The following table contains calculated electron affinity, minimum direct gap and ionisation energy for 7 films with (11-20) faces. The calculations were done with PBE+D3(BJ) in CP2K 2026.2. I took the geometries from a prior relaxation with PBE.

```
crystal          crystal structure    film  electron affinity (eV)  minimum direct gap (eV)  ionisation energy (eV)
Al3As2P(11-20)                P3m1  10.0 Å                   4.639                     1.08                    5.54
SiPbC2(11-20)                 P3m1   6.8 Å                   4.479                     0.44                    4.87
Al2AsP(11-20)                  R3m  11.9 Å                   4.462                     1.53                    5.60
Ga2AsN(11-20)                 P3m1   7.3 Å                   4.425                     0.60                    4.98
Al2Ga2C3(11-20)               R-3m   8.4 Å                   3.929                     1.17                    4.78
Al4GaAs5(11-20)                R3m   4.1 Å                   3.762                     2.05                    5.64
In2AsP(11-20)                  R3m   4.3 Å                   3.574                     1.71                    5.28
```

The smallest minimum direct gap in this set is that of SiPbC2(11-20) (0.44 eV), and the largest is that of Al4GaAs5(11-20) (2.05 eV). In general, the electron affinity is smaller where the minimum direct gap is larger, though not in every case. For Al3As2P(11-20) and SiPbC2(11-20), the trend is reversed: Al3As2P(11-20) has the larger minimum direct gap of the two (1.08 eV and 0.44 eV), but the electron affinity of Al3As2P(11-20) (4.639 eV) is larger than that of SiPbC2(11-20) (4.479 eV). Averaged over the 4 crystals that contain aluminium, the minimum direct gap is 1.46 eV. For the remaining crystals, the mean is 0.92 eV.